Young's modulus and Poisson's ratio of crystals that contain carbon: calculated values

For 11 crystals that contain carbon, the Young's modulus and Poisson's ratio were calculated with rev-vdW-DF2 using VASP 6.6.1, and the values are given below.

```
crystal,Young's modulus (GPa),Poisson's ratio
SiC (zinc blende),437,0.161
Li2C2SN2O (Pm),27,0.291
Ag2C2SN2O (Pm),12,0.374
MgC2 (rutile),74,0.349
Au2C2SN2O (Pm),13,0.346
GeSiC2 (P-6m2),129,0.247
SiPbC2 (P-6m2),63,0.338
SiC (P6_3mc),436,0.162
SiC (wurtzite),433,0.165
AgCNO (P2_1/m),16,0.347
Cu2C2SN2O (Pm),14,0.336
```

Where the Young's modulus is higher, the Poisson's ratio is mostly lower. One exception is given by MgC2, whose Young's modulus (74 GPa) is higher than that of Cu2C2SN2O (14 GPa) while its Poisson's ratio (0.349) is higher than that of Cu2C2SN2O (0.336). The Young's modulus ranges from 12 GPa for Ag2C2SN2O to 437 GPa for SiC (zinc blende). The 5 crystals that contain silicon have a mean Young's modulus of 300 GPa. For the others, the mean is 26 GPa.